For each of 12 crystals that contain manganese the table gives volume per atom and maximum atomic spin moment from OFR2 calculations run in VASP.

| crystal | volume per atom (Å³) | max. spin moment of an atom (μB) |
|---|---|---|
| MnFe3 (Fm-3m) | 10.817 | 2.19 |
| Mn2N (P-31m) | 9.623 | 2.26 |
| MnFe2Co (P4/mmm) | 10.972 | 2.48 |
| MnInCo2 (Heusler) | 12.822 | 3.02 |
| MnCo2Sn (Heusler) | 12.890 | 3.23 |
| MnNi3 (Cu3Au type) | 10.893 | 3.34 |
| MnCo2Pb (Heusler) | 13.606 | 3.34 |
| MnNi6Sn (Fm-3m) | 11.722 | 3.49 |
| MnNi (CsCl type) | 11.980 | 3.61 |
| MnPt2Sn (Heusler) | 16.198 | 3.92 |
| MnPd2Sn (Heusler) | 15.928 | 3.99 |
| MnAg2Sn (Heusler) | 17.893 | 4.01 |

Of all entries, MnAg2Sn reaches the largest maximum atomic spin moment, 4.01 μB, while MnFe3 has the smallest maximum atomic spin moment, 2.19 μB. A larger volume per atom generally goes with a larger maximum atomic spin moment here, though not in every case. An exception: MnCo2Sn has a larger volume per atom than MnNi6Sn (12.890 Å³ against 11.722 Å³), yet its maximum atomic spin moment is smaller (3.23 μB against 3.49 μB). The same deviation occurs for MnInCo2 and MnNi3. With 12.822 Å³ against 10.893 Å³, MnInCo2 has the larger volume per atom, yet its maximum atomic spin moment of 3.02 μB is smaller than the 3.34 μB of MnNi3. Averaged over the 5 crystals that contain tin, the maximum atomic spin moment is 3.73 μB, against 2.89 μB for the rest. Although MnFe3 and MnNi3 almost match in volume per atom, at 10.817 Å³ and 10.893 Å³, their maximum atomic spin moments differ clearly, at 2.19 μB and 3.34 μB.